Crystals that contain germanium: calculated formation energy and band gap

The formation energy and band gap of 16 crystals that contain germanium have been calculated with r2SCAN+rVV10, using VASP 6.6.1. The results are collected in the following table.

```
crystal,structure,formation energy (eV/atom),band gap (eV)
Zn2GeSn3O6,P4mm,-1.289,1.393
HfTi2GeSe8,Pmm2,-0.943,0.000
ThRu2Ge2,I4/mmm,-0.764,0.000
PtIrGe2,Pmn2_1,-0.469,0.000
GePbSe2,Pmn2_1,-0.404,0.460
GaGeBi3Se7,P3m1,-0.379,0.330
ScGe3BiTe6,R3m,-0.371,0.000
Ge5Sn3Se4S4,Pm,-0.349,1.033
GeSeS,P-3m1,-0.242,0.000
GeSb2Se4,R3m,-0.234,0.266
GeBiSbTe4,Cm,-0.134,0.377
Ge2Sb4Te7Se,Pm,-0.117,0.285
GeTeSe,P-3m1,-0.019,0.000
Ge3Sn,P-3m1,0.058,0.000
GeC,R3m,0.324,2.232
GeH2,P2_12_12_1,0.385,1.254
```

The formation energy does not follow the band gap in any clear way here.